The table collects calculated minimum direct gaps for 8 crystals that contain nitrogen. The method was WC, and the program FLEUR. All structures had first been relaxed with PBEsol, and the calculations were then done on them. Unlike the other columns, the mean atomic mass was not calculated but taken from the formula.

```
crystal	minimum direct gap (eV)	mean atomic mass (u)
Y2AlN3 (P-3m1)	1.39	41.1
MgMoN2 (P6_3/mmc)	1.64	37.1
MgSiN2 (R-3m)	5.16	20.1
GaIn2N3 (P-3m1)	0.61	56.9
YAlGa2N4 (P-42m)	2.16	38.9
NaSnN (P6_3mc)	1.39	51.9
TaRuCN (R3m)	0.46	77.0
SrMg2N2 (P4mm)	1.36	32.8
```

By and large, the mean atomic mass falls as the minimum direct gap rises in this table, so that a larger minimum direct gap usually means a lower mean atomic mass. The tendency has exceptions. One is YAlGa2N4, which has a larger minimum direct gap than SrMg2N2 (2.16 eV against 1.36 eV) but a mean atomic mass of 38.9 u, higher than the 32.8 u of SrMg2N2.

The largest minimum direct gap in the table belongs to MgSiN2, at 5.16 eV, and the smallest to TaRuCN, at 0.46 eV. Averaged over the 3 crystals that contain magnesium, the minimum direct gap is 2.72 eV. Over the remaining crystals it is 1.20 eV.